**Computed maximum shift of a host atom and density of states near the Fermi level for point defects in crystals that contain niobium**

For 11 point defects in crystals that contain niobium, we calculated the maximum shift of a host atom and density of states near the Fermi level. The calculations used PBEsol and were carried out in VASP.

```
crystal,crystal structure,defect,max. shift of a host atom (Å),DOS within 0.4 eV of the Fermi level (states/eV per atom)
Nb2VN3,R32,"V-on-Nb antisite, cell of 24 atoms",0.041,0.21
ZrHfNb2O8,I-42m,"Hf interstitial, cell of 25 atoms",2.441,0.24
TiNb2MoN4,Pmm2,"Nb vacancy (site 2 of 2), cell of 31 atoms",0.095,0.28
Ta3Nb2C5,C2/m,"N interstitial, cell of 31 atoms",0.278,0.31
NbC,I4/mmm,"N interstitial, +1.6% biaxial strain in the (001) plane, cell of 33 atoms",0.236,0.34
Ti2NbAl12Mo,Pmmm,"Al vacancy (site 3 of 6), cell of 31 atoms",0.168,0.40
Ti2TaNbSi8,Cm,"Nb-on-Ti antisite, cell of 24 atoms",0.041,0.41
TaNbCN,P3m1,"C-on-N antisite, cell of 36 atoms",0.908,0.43
TiTa3Nb2C3,Cm,"C vacancy (next to 1 Nb and 5 Ta), cell of 26 atoms",0.128,0.51
Nb3Bi,Pm-3n,"Bi vacancy, cell of 31 atoms",0.070,0.97
TaNbCo6,Fm-3m,"Ta vacancy, cell of 31 atoms",0.102,1.17
```

The maximum shift of a host atom and the density of states near the Fermi level do not follow each other in any obvious way.